For 10 point defects in crystals that contain gallium, the table gives the distance to the site's neighbours, change in volume per atom and substitution energy as calculated with PET-OMAD-S+D3(BJ) in UPET.

| crystal | crystal structure | defect | mean distance to neighbours (Å) | change in volume (%) | substitution energy (eV) |
|---|---|---|---|---|---|
| GaIn2AsP2 | P3m1 | Pb-doped, cell of 24 atoms | 2.68 | 2.83 | 1.42 |
| GaAgTe2 | I-42d | Ge-doped, cell of 32 atoms | 2.66 | 0.57 | 1.17 |
| Ga3As2P | P3m1 | Sn-doped, cell of 24 atoms | 2.53 | 3.05 | 1.64 |
| GaBAs2 | R3m | Sn-doped, cell of 28 atoms | 2.51 | 2.10 | 1.14 |
| GaP | wurtzite | Cd-doped, −0.75% biaxial strain in the (0001) plane, cell of 36 atoms | 2.46 | 0.69 | 1.44 |
| AlGaIn2As4 | R3m | Si-doped, cell of 32 atoms | 2.42 | -0.28 | 0.83 |
| GaIn3AsP3 | Cm | Zn-doped, cell of 32 atoms | 2.36 | -1.60 | 0.35 |
| Ga4AsN3 | P-43m | Sn-doped, cell of 32 atoms | 2.20 | 1.89 | 1.01 |
| Ga3InCu4O8 | P2/m | Al-doped, cell of 32 atoms | 1.94 | -1.05 | -2.72 |
| GaAgBrN | R3m | Ge-doped, cell of 28 atoms | 1.88 | -0.07 | 0.90 |

No crystal here exceeds Pb-doped GaIn2AsP2 in distance to the site's neighbours, and none falls below Ge-doped GaAgBrN. In most cases, where the distance to the site's neighbours is larger, the substitution energy is higher too.

The tendency does not hold for Pb-doped GaIn2AsP2 and Sn-doped Ga3As2P. Although Pb-doped GaIn2AsP2 has a larger distance to the site's neighbours (2.68 Å, compared with 2.53 Å), its substitution energy is lower: 1.42 eV against 1.64 eV. Taking the 4 crystals that contain phosphorus as a group, their mean distance to the site's neighbours is 2.51 Å, against 2.27 Å for all others. All defects are taken as neutral. Their energies are given for atoms exchanged with the pure elements.